Crystals with the Heusler structure that contain gold: Fermi velocity and density of states near the Fermi level

The numbers below are calculated, not measured. They give Fermi velocity and density of states near the Fermi level for 8 crystals with the Heusler structure that contain gold, from r2SCAN runs in GPAW 26.7.0. The mean atomic mass column comes straight from the formula, not from the calculations.

| crystal | mean Fermi velocity (×10⁵ m/s) | mean atomic mass (u) | DOS within 0.2 eV of the Fermi level (states/eV per atom) |
|---|---|---|---|
| NiAu2Sn | 6.5 | 142.84 | 0.545 |
| YCdAu2 | 7.7 | 148.81 | 0.501 |
| CuAu2Bi | 8.4 | 166.62 | 0.484 |
| ScInAu2 | 7.6 | 138.43 | 0.431 |
| YTlAu2 | 8.9 | 171.81 | 0.418 |
| CaCdAu2 | 9.6 | 136.61 | 0.366 |
| MnAu2Sn | 10.0 | 141.90 | 0.255 |
| Cu2AuSn | 11.8 | 110.69 | 0.244 |

Crystals with a higher density of states near the Fermi level mostly have a lower Fermi velocity. It's a tendency, not a rule. It doesn't hold for every pair. YCdAu2 has a density of states near the Fermi level of 0.501 states/eV per atom and ScInAu2 one of 0.431 states/eV per atom. Still, the Fermi velocity of YCdAu2 (7.7 ×10⁵ m/s) is higher than that of ScInAu2 (7.6 ×10⁵ m/s). Of all these crystals, Cu2AuSn has the highest Fermi velocity and NiAu2Sn the lowest. The values are 11.8 ×10⁵ m/s and 6.5 ×10⁵ m/s.